Crystals of three elements: density of states near the Fermi level and formation energy

For 14 crystals of three elements, the density of states near the Fermi level and formation energy were calculated with PBEsol using GPAW. The results are collected in the following table. Mean atomic masses are also listed. They follow from the formula of each crystal rather than from the calculations.

\begin{tabular}{lrrr}
\hline
crystal & mean atomic mass (u) & DOS within 0.2 eV of the Fermi level (states/eV per atom) & formation energy (eV/atom) \\
\hline
TiWN2 (P-6m2) & 64.9 & 0.224 & -1.194 \\
Ta4Ru2N3 (C2/m) & 107.6 & 0.599 & -0.675 \\
Co3NiSi4 (R3) & 43.5 & 0.394 & -0.670 \\
TaRhIr2 (P4/mmm) & 167.1 & 0.401 & -0.659 \\
Pt2SiGe (P2\_1/m) & 122.7 & 0.245 & -0.617 \\
Al3NiRu (I4mm) & 48.1 & 0.313 & -0.598 \\
CoRuSi4 (P4/mmm) & 45.4 & 0.413 & -0.437 \\
AuPd2Sn2 (P3m1) & 129.4 & 0.335 & -0.421 \\
CrMoSi2 (P2\_1) & 51.0 & 0.896 & -0.358 \\
PtMoSi (I4mm) & 106.4 & 0.890 & -0.278 \\
Zn3Te2S (I4/mmm) & 80.6 & 0.261 & -0.242 \\
AuRuGe2 (Pmn2\_1) & 110.8 & 0.328 & -0.124 \\
CdAgSb (half-Heusler) & 114.0 & 0.313 & 0.008 \\
K6CO (P-6m2) & 32.8 & 0.527 & 0.391 \\
\hline
\end{tabular}

For the crystals considered here, the density of states near the Fermi level and the mean atomic mass vary largely independently of each other. The 5 crystals that contain silicon have a mean density of states near the Fermi level of 0.568 states/eV per atom, compared with 0.367 states/eV per atom for the remaining ones. The density of states near the Fermi level ranges from 0.224 states/eV per atom for TiWN2 to 0.896 states/eV per atom for CrMoSi2. The crystals CrMoSi2 and PtMoSi have nearly the same density of states near the Fermi level (0.896 states/eV per atom and 0.890 states/eV per atom) but clearly different values of mean atomic mass (51.0 u and 106.4 u).